## Minimum direct gaps of crystals of four elements

Using PBE in GPAW, we computed the minimum direct gaps of 11 crystals of four elements. The table summarizes what came out. The structures used here were first relaxed with PBEsol. The tabulated values were then calculated on those fixed structures. Do not count the mean atomic mass among the computed results. It is fixed by the formula. Calculations of this kind do not tell us whether all of these crystals can be made, and some of them exist only on paper.

| crystal | mean atomic mass (u) | minimum direct gap (eV) |
|---|---|---|
| LiSnNO (Pca2_1) | 38.91 | 1.57 |
| Mg2SiGeO6 (R3) | 24.53 | 4.77 |
| SiGe2SnO8 (C2/m) | 35.00 | 1.88 |
| Sb2As2Te3S3 (Cm) | 87.23 | 0.49 |
| LiIn2AgSe4 (I-4) | 82.54 | 0.86 |
| CsAgPb2Br6 (P4/mmm) | 113.46 | 1.43 |
| Cs3TaNb2O9 (Cmmm) | 60.63 | 1.51 |
| SiGeSn2O8 (C2) | 38.84 | 2.73 |
| MgHgH3F (Amm2) | 41.15 | 0.68 |
| Sc2Ga3In3O12 (R3) | 41.78 | 2.61 |
| YAlGa2As4 (Pm) | 69.38 | 0.43 |

Sorting by mean atomic mass and by minimum direct gap gives broadly opposite orders, since crystals with a higher mean atomic mass tend to have a smaller minimum direct gap. When CsAgPb2Br6 and YAlGa2As4 are compared, the tendency is reversed: CsAgPb2Br6 has the higher mean atomic mass, 113.46 u against 69.38 u, yet its minimum direct gap is larger, 1.43 eV against 0.43 eV.

MgHgH3F and Sc2Ga3In3O12 have nearly the same mean atomic mass (41.15 u and 41.78 u), but clearly different minimum direct gap: 0.68 eV against 2.61 eV. The largest minimum direct gap in the table belongs to Mg2SiGeO6, and the smallest minimum direct gap belongs to YAlGa2As4.